**Calculated density and mean nearest-neighbour distance of elemental crystals**

For 12 elemental crystals, the density and mean nearest-neighbour distance were calculated with LAK using VASP, and the results are given in the following table.

<table>
<tr><th>crystal</th><th>structure</th><th>density (g/cm³)</th><th>mean nearest-neighbour distance (Å)</th></tr>
<tr><td>Li</td><td>fcc</td><td>0.550</td><td>3.0937</td></tr>
<tr><td>Si</td><td>Ia-3</td><td>2.498</td><td>2.3047</td></tr>
<tr><td>C</td><td>P6_3/mmc</td><td>3.483</td><td>1.5462</td></tr>
<tr><td>C</td><td>Ia-3</td><td>3.526</td><td>1.4515</td></tr>
<tr><td>Ti</td><td>fcc</td><td>4.367</td><td>2.9525</td></tr>
<tr><td>Ge</td><td>P6_3/mmc</td><td>4.970</td><td>2.5032</td></tr>
<tr><td>As</td><td>Pm-3m</td><td>6.061</td><td>2.7380</td></tr>
<tr><td>Zn</td><td>fcc</td><td>7.088</td><td>2.7876</td></tr>
<tr><td>Nb</td><td>bcc</td><td>8.120</td><td>2.9115</td></tr>
<tr><td>Cu</td><td>fcc</td><td>8.671</td><td>2.5818</td></tr>
<tr><td>W</td><td>fcc</td><td>18.159</td><td>2.8754</td></tr>
<tr><td>W</td><td>hcp</td><td>18.384</td><td>2.7611</td></tr>
</table>

The largest mean nearest-neighbour distance in the table was that of Li (3.0937 Å), and the smallest was that of C (Ia-3) (1.4515 Å). Across these crystals, the mean nearest-neighbour distance varied without any evident pattern with respect to the density.